## Computed surface energy, band gap and work function of films with (010) faces

For 16 films with (010) faces, surface energy, band gap and work function were calculated with r2SCAN in VASP. The table sums up what came out.

```
crystal          crystal structure    film  surface energy (J/m²)  band gap (eV)  work function (eV)
Ti3CN2(010)                   Cmmm  12.7 Å                  1.642           0.00                3.34
Cu5Pt(010)                    Cmmm  10.8 Å                  1.785           0.00                4.49
ZrNb2CN2(010)                 Immm   6.7 Å                  1.478           0.00                2.77
GaIn2Sb2As(010)               Imm2   5.7 Å                  0.297           0.00                5.05
ZrWSi2(010)                 Pmc2_1  10.0 Å                  1.885           0.00                3.46
ZrNi(010)                     Cmcm   4.9 Å                  1.627           0.00                3.58
Al2Ru(010)                    Fddd  12.0 Å                  2.595           0.00                4.86
CoNiGe2(010)                Pmc2_1  11.7 Å                  2.018           0.00                4.40
UReB4(010)                    Cmmm  13.9 Å                  2.800           0.00                3.10
HfTa2C3(010)                  Immm   4.5 Å                  1.936           0.00                3.04
TaWMo3(010)                     Cm   8.9 Å                  3.083           0.00                4.62
RuSb2(010)                    Pnnm  16.7 Å                  1.196           0.00                4.77
WMo(010)                      Cmme   8.9 Å                  3.246           0.00                4.74
CoPtSi2(010)                Pmc2_1  11.8 Å                  2.229           0.00                4.72
CoNiSiGe(010)               Pmc2_1   5.8 Å                  2.184           0.00                4.30
TaW(010)                      Cmme   9.2 Å                  2.939           0.00                4.91
```

Of all the crystals listed, WMo(010) has the highest surface energy (3.246 J/m²) and GaIn2Sb2As(010) the lowest (0.297 J/m²). We could not find any clear link between surface energy and work function in these results. The 4 crystals that contain tungsten have a mean surface energy of 2.788 J/m², against 1.816 J/m² for the rest.